# Point defects in crystals that contain indium: maximum shift of a host atom and defect formation energy

We report the maximum shift of a host atom and defect formation energy of 10 point defects in crystals that contain indium. The values were obtained from PET-OMAD-S calculations in UPET 0.3.1.

| crystal | crystal structure | defect | max. shift of a host atom (Å) | defect formation energy (eV) |
|---|---|---|---|---|
| GaInAsP | R3m | In interstitial, cell of 29 atoms | 2.448 | 1.99 |
| In6SbAs2P3 | P-4m2 | In interstitial, cell of 25 atoms | 1.912 | 1.56 |
| In3SbAs2 | I-4m2 | As interstitial, cell of 31 atoms | 0.982 | 2.04 |
| In3Sb2As | P-3m1 | H interstitial, cell of 25 atoms | 0.671 | 0.48 |
| AlInSbP | Pmm2 | P-on-Al antisite, cell of 32 atoms | 0.210 | 1.94 |
| AlInP2 | P-4m2 | Ar interstitial, cell of 33 atoms | 0.209 | 4.28 |
| Ti2InC | P6_3/mmc | C interstitial, cell of 33 atoms | 0.180 | 2.35 |
| AlIn3As4 | R3m | Al-on-As antisite (site 4 of 4), cell of 32 atoms | 0.096 | 2.16 |
| YScIn2N4 | P4/mmm | Y-on-Sc antisite, cell of 32 atoms | 0.090 | 0.24 |
| YIn3 | Cu3Au type | In-on-Y antisite, cell of 32 atoms | 0.017 | 0.69 |

Of all crystals listed, the In interstitial in GaInAsP has the largest maximum shift of a host atom (2.448 Å), while the In-on-Y antisite in YIn3 has the smallest maximum shift of a host atom (0.017 Å). For these crystals, knowing the maximum shift of a host atom says little about the defect formation energy. For the 5 crystals that contain arsenic, the mean maximum shift of a host atom is 1.222 Å. The remaining crystals average 0.141 Å.

The defects considered are neutral. Defect energies are given for atoms exchanged with the pure elements.